**Computed volume per atom and density of crystals of space group Pmmm**

The volume per atom and density shown here for 7 crystals of space group Pmmm were obtained by calculation, with SCAN as the method and VASP 6.6.1 as the program.

| crystal | volume per atom (Å³) | density (g/cm³) |
|---|---|---|
| Hg3Sb | 25.643 | 11.7 |
| Fe2CoNi4Pd | 11.320 | 9.4 |
| TiTaSi2 | 14.969 | 7.9 |
| HfVSi2 | 15.002 | 7.9 |
| HfTi3Si4 | 15.195 | 5.9 |
| TiNbSi2 | 15.126 | 5.4 |
| TiVSi2 | 13.687 | 4.7 |

We see no systematic link between the volume per atom and the density among these crystals. To obtain the density, we divide the mean atomic mass by the volume per atom. If the mass is in u and the volume in Å³, a factor of 1.6605 converts the result to g/cm³.